Below are the band gap and formation energy of 8 crystals of space group Cm that contain germanium. None of these values is measured: each was calculated with LDA, using Quantum ESPRESSO.

| crystal | band gap (eV) | formation energy (eV/atom) |
|---|---|---|
| In2Cd3GeO8 | 0.29 | -1.60 |
| SiGeN2O | 3.68 | -1.42 |
| Ga2Cd3GeO8 | 0.53 | -1.65 |
| W3Si4Ge2 | 0.00 | -0.28 |
| Na4SiGeO6 | 3.46 | -2.33 |
| NiPt5Si2Ge2 | 0.00 | -0.55 |
| Si5Ge3Sn4 | 0.00 | 0.19 |
| GaInCd3GeO8 | 0.45 | -1.60 |

For the 5 crystals that contain oxygen, the mean band gap comes to 1.68 eV. For all other crystals it is 0.00 eV. Crystals with a higher formation energy tend to have a smaller band gap, although the trend is not perfect. Compare SiGeN2O with Ga2Cd3GeO8: SiGeN2O has the higher formation energy (-1.42 eV/atom against -1.65 eV/atom) but the larger band gap (3.68 eV against 0.53 eV).